**Survey of crystals that contain molybdenum: density, bulk modulus, shear modulus and mean nearest-neighbour distance**

Each of the 6 crystals that contain molybdenum in the table has its density, bulk modulus, shear modulus and mean nearest-neighbour distance from a calculation with PBE, run in VASP.

```
crystal,structure,density (g/cm³),bulk modulus (GPa),shear modulus (GPa),mean nearest-neighbour distance (Å)
TiMoN2,P-3m1,7.204,311.6,214,2.1499
WMoSi4,P2_1/m,7.960,211.9,184,2.6051
NbMoN2,P-6m2,8.632,326.2,140,2.1857
TaWMo2,P2/m,14.068,255.3,112,2.7606
MoTeO6,P4mm,4.733,162.3,104,1.8617
NbMo3,Cmmm,9.691,236.4,102,2.7290
```

Crystals with a higher density mostly have a larger mean nearest-neighbour distance as well. NbMoN2 and WMoSi4 go against the tendency. With 8.632 g/cm³ against 7.960 g/cm³, the density of NbMoN2 is higher, while its mean nearest-neighbour distance, 2.1857 Å, is smaller than that of WMoSi4, 2.6051 Å. The highest density belongs to TaWMo2 (14.068 g/cm³), the lowest density to MoTeO6 (4.733 g/cm³).